**Results for crystals of space group P3m1: volume per atom, effective electron mass and density**

Each of the 11 crystals of space group P3m1 in the table has its volume per atom, effective electron mass and density listed, as calculated with rev-vdW-DF2 in VASP.

| crystal | volume per atom (Å³) | electron mass (mₑ) | density (g/cm³) |
|---|---|---|---|
| W2Mo2Te7Se | 24.75 | 0.58 | 8.56 |
| GeBi2Sb2S7 | 24.29 | 0.22 | 5.46 |
| Ga3InS4 | 22.96 | 0.17 | 4.09 |
| Sn3Se4S2 | 25.17 | 0.30 | 5.40 |
| W3Te4Se2 | 24.51 | 0.45 | 9.18 |
| WMo3Te7Se | 24.73 | 0.82 | 8.08 |
| Ge3SnI8 | 36.86 | 0.30 | 5.07 |
| AlGe2SbSe5 | 23.37 | 0.24 | 5.44 |
| BAs | 18.30 | 0.33 | 3.89 |
| PtSnS4 | 21.10 | 0.54 | 5.80 |
| W4SeS7 | 18.29 | 0.58 | 7.86 |

There is a tendency for the effective electron mass to be larger in crystals whose density is higher. An exception appears with GeBi2Sb2S7 (density 5.46 g/cm³, effective electron mass 0.22 mₑ) and BAs (density 3.89 g/cm³, effective electron mass 0.33 mₑ): the crystal with the higher density, GeBi2Sb2S7, has the smaller effective electron mass. Of the crystals in the table, 4 contain tungsten. Their mean effective electron mass is 0.61 mₑ, and that of the others is 0.30 mₑ.